Table of density of states near the Fermi level and work function for films with (001) faces

This table holds calculated values for 10 films with (001) faces. It gives their density of states near the Fermi level and work function. rev-vdW-DF2 in CP2K was used. Relaxation of the structures was done earlier, with PBEsol.

| crystal | crystal structure | film | DOS within 0.2 eV of the Fermi level (states/eV per atom) | work function (eV) |
|---|---|---|---|---|
| TiSi(001) | Pnma | 9.9 Å | 0.84 | 4.3 |
| Ag(001) | fcc | 14.2 Å | 0.24 | 4.6 |
| Ti4ZnAs4Se(001) | I4/mmm | 5.1 Å | 1.05 | 4.3 |
| IrSn4(001) | Ccce | 12.6 Å | 0.59 | 4.4 |
| HfTa2C3(001) | Cmcm | 6.7 Å | 0.24 | 3.6 |
| PtSi(001) | Pnma | 11.8 Å | 0.30 | 4.8 |
| VC(001) | – | 8 Å, V at the surface | 0.60 | 4.6 |
| AlCo(001) | P2_13 | 9.1 Å | 1.14 | 4.7 |
| MoGe2(001) | Pnma | 8.5 Å | 0.50 | 4.2 |
| Ta2NbSi6(001) | C222 | 13.1 Å | 0.66 | 4.5 |

No clear tendency connects the work function with the density of states near the Fermi level in these crystals.